# Calculated maximum zone-centre phonon frequency without LO shift and density of crystals of space group R3m that contain arsenic

Calculated maximum zone-centre phonon frequency without LO shift and density are given for 8 crystals of space group R3m that contain arsenic, using PET-OMAD-S as implemented in UPET.

\begin{tabular}{lrr}
\hline
crystal & max. phonon at Γ, no LO shift (cm⁻¹) & density (g/cm³) \\
\hline
Al5SbAsP3 & 444.9 & 3.14 \\
B5SbAsP3 & 774.1 & 4.34 \\
Ga5SbAsP3 & 359.5 & 4.79 \\
Al2In2SbAs3 & 350.6 & 4.83 \\
Al2BiAs & 338.5 & 5.17 \\
In5SbAsP3 & 318.9 & 5.19 \\
Ga2SbAs & 244.2 & 5.46 \\
Al2Ga5Bi3As4 & 336.8 & 5.98 \\
\hline
\end{tabular}

We find the lowest maximum zone-centre phonon frequency without LO shift for Ga2SbAs, 244.2 cm⁻¹, and the highest for B5SbAsP3, 774.1 cm⁻¹. A higher maximum zone-centre phonon frequency without LO shift mostly goes with a lower density, though not in every case. An exception is B5SbAsP3, whose maximum zone-centre phonon frequency without LO shift of 774.1 cm⁻¹ exceeds that of Al5SbAsP3 (444.9 cm⁻¹), yet whose density (4.34 g/cm³) is higher than that of Al5SbAsP3 (3.14 g/cm³). A mean maximum zone-centre phonon frequency without LO shift of 474.4 cm⁻¹ is found for the 4 crystals that contain phosphorus. The remaining crystals average 317.5 cm⁻¹.